# Table of electronic permittivity, birefringence, bulk modulus and Debye temperature: crystals that contain thorium

Below are electronic permittivity, birefringence, bulk modulus and Debye temperature of 9 crystals that contain thorium, all computed with PBEsol in the unnamed code.

| crystal | structure | electronic relative permittivity | birefringence, extraordinary less ordinary index | bulk modulus (GPa) | elastic Debye temperature (K) |
|---|---|---|---|---|---|
| ThCs2F6 | P-62m | 2.6 | 0.027 | 44.1 | 213.6 |
| ThRb2F6 | P-62m | 2.4 | 0.035 | 45.2 | 239.6 |
| ThK2F6 | P-62m | 2.4 | 0.043 | 46.7 | 267.3 |
| ThGeO4 | I4_1/amd | 4.0 | 0.083 | 166.2 | 381.6 |
| ThHf2O6 | P-31m | 4.6 | -0.120 | 173.2 | 387.9 |
| Th2SiGeO8 | I-4m2 | 3.9 | 0.069 | 170.3 | 397.3 |
| ThSn2O6 | P-31m | 4.3 | -0.054 | 166.6 | 409.4 |
| ThSiO4 | I4_1/amd | 3.8 | 0.059 | 175.8 | 420.8 |
| ThZr2O6 | P-31m | 4.7 | -0.146 | 168.9 | 443.4 |

The highest bulk modulus belongs to ThSiO4 (175.8 GPa), the lowest to ThCs2F6 (44.1 GPa). A higher Debye temperature tends to go with a higher bulk modulus. Against this tendency, the Debye temperature of ThSn2O6 exceeds that of ThHf2O6 (409.4 K against 387.9 K), while its bulk modulus is lower: 166.6 GPa against 173.2 GPa.